The table below gives calculated values of the lattice parameter c, formation energy, mean nearest-neighbour distance and minimum direct gap for 6 crystals of space group I4/mmm that contain nitrogen. All calculations used WC as implemented in SIESTA.

```
crystal   c (Å)  formation energy (eV/atom)  mean nearest-neighbour distance (Å)  minimum direct gap (eV)
Li2CN2    8.664                       −0.74                               1.5811                    3.865
Hf2N2O   10.864                       −2.48                               2.0164                    2.144
Zr2N2O   11.060                       −2.38                               2.0386                    1.840
Ti2N2O    9.919                       −2.22                               1.8836                    0.952
Y2GaN3   13.856                       −1.41                               2.2092                    0.685
Sc2GaN3  13.210                       −1.66                               2.1694                    0.403
```

Among the crystals listed, the largest lattice parameter c is found for Y2GaN3, at 13.856 Å, while Li2CN2 has the smallest, at 8.664 Å. Without exception, the ranking by lattice parameter c coincides with the ranking by mean nearest-neighbour distance. The lattice parameter c shows no steady trend down the group: Ti2N2O 9.919 Å, Zr2N2O 11.060 Å, Hf2N2O 10.864 Å.